Calculated minimum direct gaps of crystals of two elements

The table below collects the calculated minimum direct gaps of 7 crystals of two elements, obtained with HSEsol in the unnamed plane-wave code. Structural relaxation preceded these calculations and was done with r2SCAN+D3(BJ). The mean atomic mass in the table is not a result of the calculations but follows from the formula.

\begin{tabular}{lrr}
\hline
crystal & mean atomic mass (u) & minimum direct gap (eV) \\
\hline
H5C7 (P2\_1) & 7.43 & 3.55 \\
MoS2 (P6\_3/mmc) & 53.36 & 2.09 \\
BiS2 (C2/m) & 91.03 & 1.83 \\
SnS2 (P6\_3/mmc) & 60.94 & 1.04 \\
AsS2 (C2/m) & 46.35 & 1.95 \\
PS2 (C2/m) & 31.70 & 2.05 \\
NiO2 (CdI2 type) & 30.23 & 2.71 \\
\hline
\end{tabular}

In general, a larger minimum direct gap goes with a lower mean atomic mass, though not in every case. For MoS2, the minimum direct gap of 2.09 eV exceeds the 1.95 eV of AsS2, yet its mean atomic mass is higher, 53.36 u against 46.35 u, contrary to the trend. Across the table, the minimum direct gap is largest for H5C7 (3.55 eV) and smallest for SnS2 (1.04 eV).